## Results for crystals that contain iron: maximum zone-centre phonon frequency without LO shift and density

For 9 crystals that contain iron, the maximum zone-centre phonon frequency without LO shift and density were calculated with MACE-MPA-0 using MACE 0.3.16. The results are given in the table below.

```
crystal              max. phonon at Γ, no LO shift (cm⁻¹)  density (g/cm³)
NdFeAuSi3 (P-6m2)                                   407.8            8.059
Al2Ga3Fe5 (C2/m)                                    296.1            7.093
Fe3CoNi8 (C2/m)                                     273.8            8.614
Fe3Ni5 (Pm)                                         270.9            8.431
Fe2CoNi (Cmmm)                                      249.0            8.309
MnFe2Ni6Pd3 (Pmm2)                                  248.9            9.225
Mn3Fe5 (Cmm2)                                       241.9            8.234
Fe2Co2NiPd (P4/mmm)                                 226.0            8.921
FeNiPt (Imm2)                                       210.2           13.103
```

The maximum zone-centre phonon frequency without LO shift ranged from 210.2 cm⁻¹ for FeNiPt to 407.8 cm⁻¹ for NdFeAuSi3. A tendency was seen for the density to be lower in crystals with a higher maximum zone-centre phonon frequency without LO shift.

Compared with Mn3Fe5, Fe3CoNi8 had a higher maximum zone-centre phonon frequency without LO shift (273.8 cm⁻¹ against 241.9 cm⁻¹) but a higher density (8.614 g/cm³ against 8.234 g/cm³), contrary to the trend. Grouping the crystals showed that the 6 that contain nickel had an average maximum zone-centre phonon frequency without LO shift of 246.5 cm⁻¹, while the remaining ones had an average of 315.3 cm⁻¹.

These calculations did not establish whether every crystal listed can be synthesised. Some are known only as hypothetical structures.